### Computed band gap and mean nearest-neighbour distance of crystals that contain oxygen

Listed here are 9 crystals that contain oxygen together with their band gap and mean nearest-neighbour distance, each obtained from a PBEsol calculation in Quantum ESPRESSO 7.5.

```
crystal    structure  band gap (eV)  mean nearest-neighbour distance (Å)
HfCdSeO2      P4/mmm           0.00                               2.3158
Ca2TiPbO6       I4/m           1.59                               2.0574
SrMgSO           R3m           2.24                               2.4878
SnSe2O6         Pa-3           2.90                               1.7578
Mg4ZrTiO8       C2/m           3.01                               1.9873
Ba2LaNbO6       C2/m           3.14                               2.1726
Ba2CaB2O6       C2/m           4.17                               1.7204
BaSO3         P2_1/m           4.27                               1.7846
Ba2CaB2O6       R-3m           4.31                               1.7264
```

Of the crystals in the table, Ba2CaB2O6 (R-3m) has the largest band gap, at 4.31 eV, and HfCdSeO2 has the smallest, at 0.00 eV. Sorting the table by band gap shows the mean nearest-neighbour distance changing in the opposite direction in most cases, if not in all. Among the crystals that break the pattern are Ba2LaNbO6 and SnSe2O6, where a larger band gap for Ba2LaNbO6 (3.14 eV against 2.90 eV) goes with a larger mean nearest-neighbour distance (2.1726 Å against 1.7578 Å). Taking only the 4 crystals that contain barium, the band gap averages 3.97 eV, whereas the others average 1.95 eV.

PBEsol typically underestimates band gaps compared with measurement.